Calculated shear moduli of crystals of two elements

We consider here 15 crystals of two elements, whose shear moduli were computed with r2SCAN+D3(BJ) in GPAW 26.7.0 and are listed in the table that follows. The mean atomic mass depends only on the formula and is therefore not a calculated quantity.

```
crystal	structure	mean atomic mass (u)	shear modulus (GPa)
HgI	I4/mmm	164	7.4
TlAg	CsCl type	156	1.9
HgSe	zinc blende	140	12.4
AuCl	P4_2/ncm	116	6.2
CdSe	zinc blende	96	14.8
Mg2Pb	antifluorite	85	33.1
ZrSe2	CdI2 type	83	24.6
InS	R-3m	73	17.1
CdS	rock salt	72	40.8
ZnSe	rock salt	72	44.3
ZnSe	zinc blende	72	30.9
SiSe2	CdI2 type	62	29.2
TiS2	Pa-3	37	45.9
NaF	rock salt	21	36.7
NaH	rock salt	12	23.5
```

There is a general tendency for the shear modulus to be lower in those crystals whose mean atomic mass is higher. Compare CdS with NaH: the mean atomic mass is higher for CdS (72 u, against 12 u), whereas the shear modulus is higher (40.8 GPa, against 23.5 GPa). Averaged over the 3 crystals that contain sulfur, the shear modulus is 34.6 GPa, compared with 22.1 GPa for the others. Down the group, the shear modulus decreases steadily: ZnSe (zinc blende) 30.9 GPa, CdSe 14.8 GPa, HgSe 12.4 GPa. At 45.9 GPa, the shear modulus of TiS2 is the highest in the table, whereas that of TlAg, at 1.9 GPa, is the lowest.